Below are 8 crystals of space group Pmma that contain oxygen with their band gap, density and volume per atom. The values were calculated with LDA, using SIESTA. The mean atomic mass is not an output of the calculations but is fixed by the formula.

```
crystal,band gap (eV),density (g/cm³),mean atomic mass (u),volume per atom (Å³)
WGeO5,0.0,7.458,48,10.70
CaSnO2,0.6,5.398,48,14.67
CaPbO2,0.8,7.571,70,15.31
SnSiO4,2.0,2.625,35,22.23
TiSiO4,3.4,1.923,23,20.15
SiGeO4,3.8,2.426,27,18.79
ZrSiO4,4.2,2.228,31,22.77
HfSiO4,4.5,3.348,45,22.37
```

ZrSiO4 has the largest volume per atom in the table (22.77 Å³). The smallest volume per atom belongs to WGeO5 (10.70 Å³). As a tendency, a larger band gap goes with a larger volume per atom. Not every pair follows the tendency. SiGeO4 has a larger band gap than SnSiO4 (3.8 eV against 2.0 eV), yet its volume per atom of 18.79 Å³ is smaller than the 22.23 Å³ of SnSiO4. Down one group, with the rest of the formula fixed, the volume per atom has no consistent direction: TiSiO4 20.15 Å³, ZrSiO4 22.77 Å³, HfSiO4 22.37 Å³. The mean volume per atom is 21.26 Å³ for the 5 crystals that contain silicon and 13.56 Å³ for the remainder. Measured band gaps are usually larger than those calculated with LDA. Calculated with LDA, volumes are usually slightly smaller than measured, so the densities are slightly higher than measured.